# Crystals of space group Fm-3m: calculated Young's modulus, volume per atom and Debye temperature

This table gathers calculated values of the Young's modulus, volume per atom and Debye temperature for 17 crystals of space group Fm-3m. All of them come from r2SCAN calculations run in VASP.

```
crystal	Young's modulus (GPa)	volume per atom (Å³)	elastic Debye temperature (K)
Cs2ReCl6	18.35	30.9	142
Rb2PbCl6	18.65	30.1	151
Cs2AgSbBr6	26.91	35.4	151
Rb2ZrCl6	20.00	29.4	174
Rb2PtH6	19.95	17.1	179
Ba2CoWO6	118.49	13.2	337
Ca6AuSiN2	96.60	22.2	382
WMo3	350.73	15.8	438
MnNi6Sn	221.62	12.0	445
Ba2InOsO6	218.33	14.1	450
Ba2MnMoO6	174.52	13.7	455
Ni7Cu	251.66	10.6	488
Fe3Ni	233.11	11.6	489
BaGe2PbO6	293.38	11.7	551
Ba2NbAlO6	264.20	12.7	575
Rb2TaNbO6	325.89	13.2	617
CaNb2O6	264.21	13.9	677
```

Of the crystals in the table, WMo3 has the highest Young's modulus, at 350.73 GPa, and Cs2ReCl6 the lowest Young's modulus, at 18.35 GPa. For most pairs of crystals in the table, the one whose Debye temperature is higher also has the higher Young's modulus. Not every pair fits the tendency. The Debye temperature of Fe3Ni (489 K) is higher than that of WMo3 (438 K), but the Young's modulus of Fe3Ni, 233.11 GPa, is lower than the 350.73 GPa found for WMo3. The 3 crystals that contain chlorine have a mean Young's modulus of 19.00 GPa, while the remaining crystals average 204.26 GPa.